## Comparing maximum gap near the Fermi level and defect formation energy across point defects in crystals that contain selenium

Below are 9 point defects in crystals that contain selenium. Their maximum gap near the Fermi level and defect formation energy come from calculations with PBEsol in ABINIT.

| crystal | crystal structure | defect | max. gap near the Fermi level (eV) | defect formation energy (eV) |
|---|---|---|---|---|
| SrSe2 | I4/mcm | Se vacancy, cell of 23 atoms | 0.438 | 0.936 |
| AgBiSe2 | R-3m | Bi vacancy, cell of 27 atoms | 0.560 | 1.568 |
| CdHgTeSe | R3m | Te vacancy, cell of 27 atoms | 0.418 | 1.733 |
| MgPb3Te2Se2 | R-3m | Pb vacancy (next to 6 Te), cell of 31 atoms | 0.490 | 1.773 |
| Zn4Hg2SeS5 | R3m | Hg vacancy (next to 3 S and 1 Se), cell of 35 atoms | 0.614 | 2.099 |
| Zn3SeS2 | I-4m2 | S interstitial, −1.5% biaxial strain in the (001) plane, cell of 31 atoms | 1.720 | 2.120 |
| Cd6SeS5 | P3m1 | S vacancy (site 1 of 5), cell of 35 atoms | 0.942 | 2.738 |
| MgCd5Se3S3 | Pm | S vacancy (site 3 of 3), cell of 23 atoms | 1.328 | 2.818 |
| ZnCdSeS | P3m1 | Cd vacancy, cell of 35 atoms | 1.233 | 3.590 |

Crystals with a larger maximum gap near the Fermi level mostly have a higher defect formation energy as well. This is a trend, not a strict rule. The S interstitial in Zn3SeS2 and the Cd vacancy in ZnCdSeS go against this trend. The maximum gap near the Fermi level of the S interstitial in Zn3SeS2 is larger (1.720 eV against 1.233 eV). But its defect formation energy is lower (2.120 eV against 3.590 eV). The defect energies are for neutral defects. Atoms are exchanged with the pure elements.